We calculate the minimum direct gaps of 9 crystals of three elements with r2SCAN+D4, using VASP, and collect the results in the table below. You start from structures that were already relaxed with HSE06. The mean atomic mass is not a result of the calculations. It follows directly from the formula.

| crystal | minimum direct gap (eV) | mean atomic mass (u) |
|---|---|---|
| SrCaF4 (P4/mmm) | 7.55 | 33.9 |
| Si2N2O (Cmc2_1) | 5.60 | 20.0 |
| LaLuO3 (Pnma) | 4.81 | 72.4 |
| BaZnO2 (R-3m) | 3.47 | 58.7 |
| Ba2SrS3 (Immm) | 2.77 | 76.4 |
| LaLuS3 (Pnma) | 2.68 | 82.0 |
| LaLuSe3 (Pnma) | 2.25 | 110.2 |
| BaBiO3 (R-3) | 1.49 | 78.9 |
| GaAlSb2 (I-42d) | 1.20 | 85.1 |

Of all entries, SrCaF4 shows the largest minimum direct gap (7.55 eV) and GaAlSb2 the smallest (1.20 eV). As the mean atomic mass rises, the minimum direct gap tends to fall. SrCaF4 and Si2N2O go against the tendency. The mean atomic mass of SrCaF4 is higher (33.9 u, compared with 20.0 u), and still its minimum direct gap is larger: 7.55 eV compared with 5.60 eV. Down one group, the minimum direct gap falls steadily: LaLuO3 4.81 eV, LaLuS3 2.68 eV, LaLuSe3 2.25 eV.